**Calculated band gap, mean nearest-neighbour distance and maximum zone-centre phonon frequency without LO shift for crystals that contain zinc**

The values of band gap, mean nearest-neighbour distance and maximum zone-centre phonon frequency without LO shift shown here for 7 crystals that contain zinc were obtained from calculations with PBEsol+U, run in the unnamed code. The mean atomic mass is not a result of the calculations, but follows directly from the chemical formula.

| crystal | mean atomic mass (u) | band gap (eV) | mean nearest-neighbour distance (Å) | max. phonon at Γ, no LO shift (cm⁻¹) |
|---|---|---|---|---|
| MgZnO2 (R-3m) | 30 | 2.80 | 2.11 | 536.51 |
| Mg3Zn2CdO6 (P31m) | 34 | 1.56 | 1.99 | 548.91 |
| ZnAlInO4 (R3m) | 39 | 2.11 | 1.95 | 676.96 |
| MgZnSe2 (P3m1) | 62 | 1.65 | 2.48 | 290.72 |
| Mg3Zn2CdSe6 (P31m) | 66 | 1.55 | 2.50 | 289.48 |
| Zn2TeSe (P3m1) | 84 | 0.55 | 2.50 | 212.75 |
| ZnTe (zinc blende) | 96 | 1.30 | 2.63 | 181.97 |

The maximum zone-centre phonon frequency without LO shift ranges from 181.97 cm⁻¹ for ZnTe to 676.96 cm⁻¹ for ZnAlInO4. There is a general tendency for a higher maximum zone-centre phonon frequency without LO shift to go with a smaller mean nearest-neighbour distance. Separating the table into crystals that contain oxygen and those that do not gives mean maximum zone-centre phonon frequencies without LO shift of 587.46 cm⁻¹ for the 3 in the first group and 243.73 cm⁻¹ for the rest.